## Computed band gap and effective electron mass across crystals that contain gallium

The table below lists the calculated band gap and effective electron mass of 9 crystals that contain gallium. All values were obtained with PBE in SIESTA. The geometries were taken from an earlier relaxation with PBEsol.

```
crystal,band gap (eV),electron mass (mₑ)
Ga2S3 (R-3c),0.5,0.075
Ga5BP6 (Cm),1.2,0.307
Al3Ga2As4P (I-4m2),1.3,0.161
InGaZnO4 (R3m),1.4,0.195
AlGaIn2O6 (Cm),1.7,0.217
Sc2AlGa4InO12 (P1),2.7,0.317
GaAlN2 (R3m),2.8,0.221
ScGa3O6 (R32),3.4,0.313
LaYGa2O6 (R32),3.8,0.535
```

When the crystals are compared pairwise, the one with the larger band gap mostly has the larger effective electron mass too. Against this trend, InGaZnO4 has a larger band gap than Ga5BP6 (1.4 eV versus 1.2 eV), and still the effective electron mass of InGaZnO4 is smaller: 0.195 mₑ against 0.307 mₑ. If the table is split into the 5 crystals that contain oxygen and the remainder, the mean effective electron mass is 0.315 mₑ in the first group and 0.191 mₑ in the second. The effective electron mass ranges from 0.075 mₑ for Ga2S3 to 0.535 mₑ for LaYGa2O6.